## Mean nearest-neighbour distance and density for a set of crystals that contain sulfur

For this part of the work we calculated the mean nearest-neighbour distance and density of 7 crystals that contain sulfur, using LDA as implemented in SIESTA, and the results are collected in the table below. Unlike the other columns, the mean atomic mass was not calculated but taken from the formula of each crystal.

| crystal | structure | mean atomic mass (u) | mean nearest-neighbour distance (Å) | density (g/cm³) |
|---|---|---|---|---|
| GeS | WC type | 52.34 | 2.6938 | 4.56 |
| MgPb3Se2S2 | Cm | 108.50 | 2.7819 | 7.28 |
| SnS | WC type | 75.38 | 2.8761 | 5.40 |
| ReMoS4 | Cm | 68.40 | 2.3744 | 6.83 |
| Sn3SeS2 | P-3m1 | 83.20 | 2.8897 | 5.64 |
| ZnCd3Te2S2 | Cmm2 | 90.24 | 2.4661 | 5.68 |
| SnPb4Te2S3 | I4mm | 129.89 | 2.9114 | 7.65 |

On the whole, crystals with a higher mean atomic mass also tend to have a higher density, although the trend is not without exceptions. Against this trend, Sn3SeS2 combines a higher mean atomic mass than ReMoS4 (83.20 u versus 68.40 u) with a density that is lower (5.64 g/cm³ versus 6.83 g/cm³). The lower density of Sn3SeS2 compared with ReMoS4 comes despite its heavier atoms. The explanation lies in the volume per atom, which is 24.48 Å³ for Sn3SeS2 and 16.63 Å³ for ReMoS4, and because density is mass over volume per atom, the extra room outweighs the extra mass.